The following data cover 8 crystals of three elements. For each, the table gives the Fermi velocity, density of states near the Fermi level and maximum zone-centre phonon frequency without LO shift, calculated with PBEsol in VASP.

```
crystal  structure  mean Fermi velocity (×10⁵ m/s)  DOS within 0.2 eV of the Fermi level (states/eV per atom)  max. phonon at Γ, no LO shift (cm⁻¹)
Ni2AgSn    Heusler                             6.4                                                      0.545                                209.75
ZnAg2Ge      F-43m                             8.2                                                      0.389                                132.45
Co2PdPt       Pmmm                             3.1                                                      1.165                                232.86
BSbN2        P-4m2                             4.1                                                      0.556                                802.18
TiAl2Mo       Pmmm                             4.0                                                      0.562                                360.42
YAu2Sn     Heusler                            10.3                                                      0.319                                145.93
Sc2ZnGa    Heusler                             3.0                                                      0.672                                235.79
TiTaAl2       Cmmm                             4.4                                                      0.617                                336.63
```

The highest density of states near the Fermi level in the table belongs to Co2PdPt (1.165 states/eV per atom). The lowest density of states near the Fermi level belongs to YAu2Sn (0.319 states/eV per atom). As a rule, crystals with a higher Fermi velocity have a lower density of states near the Fermi level, though the tendency is not strict. One exception is Co2PdPt. Its Fermi velocity is higher than that of Sc2ZnGa (3.1 ×10⁵ m/s against 3.0 ×10⁵ m/s), yet its density of states near the Fermi level is higher (1.165 states/eV per atom against 0.672 states/eV per atom).